### Computed values of mean nearest-neighbour distance and net spin moment per atom for crystals of two elements

Listed below are 14 crystals of two elements with their mean nearest-neighbour distance and net spin moment per atom. The values were calculated in VASP at the PBEsol level.

\begin{tabular}{lrrr}
\hline
crystal & structure & mean nearest-neighbour distance (Å) & net moment per atom (μB) \\
\hline
Ni4O5 & Cmcm & 1.912 & 0.05 \\
MnN & NiAs type & 2.000 & 0.86 \\
MnCo6 & P-3m1 & 2.409 & 1.02 \\
Fe3Ni & I4/mmm & 2.433 & 0.89 \\
Co3W & Pmmm & 2.443 & 0.53 \\
CoNi & Imma & 2.443 & 1.12 \\
Co7Rh3 & P3m1 & 2.472 & 1.23 \\
TaFe2 & cubic Laves & 2.506 & 0.77 \\
GdC & rock salt & 2.538 & 3.44 \\
CrSb & zinc blende & 2.610 & 1.50 \\
FeTe & rock salt & 2.663 & 1.25 \\
TiTe & zinc blende & 2.720 & 1.00 \\
HoP & rock salt & 2.773 & 1.94 \\
LaSm & CsCl type & 3.527 & 3.45 \\
\hline
\end{tabular}

- In most cases, a larger mean nearest-neighbour distance went with a larger net spin moment per atom.
- The tendency did not hold for TaFe2 and MnCo6. TaFe2 had a mean nearest-neighbour distance of 2.506 Å and a net spin moment per atom of 0.77 μB, while MnCo6 had 2.409 Å and 1.02 μB, so the larger mean nearest-neighbour distance came with the smaller net spin moment per atom.
- Another exception concerned TiTe and Co7Rh3. Although TiTe had the larger mean nearest-neighbour distance, at 2.720 Å against 2.472 Å, its net spin moment per atom was smaller, at 1.00 μB against 1.23 μB for Co7Rh3.
- Similar mean nearest-neighbour distances did not mean similar net spin moments per atom. TaFe2 and GdC had mean nearest-neighbour distances of 2.506 Å and 2.538 Å but net spin moments per atom of 0.77 μB and 3.44 μB.
- Of the crystals in the table, LaSm had the largest net spin moment per atom, at 3.45 μB, and Ni4O5 the smallest, at 0.05 μB.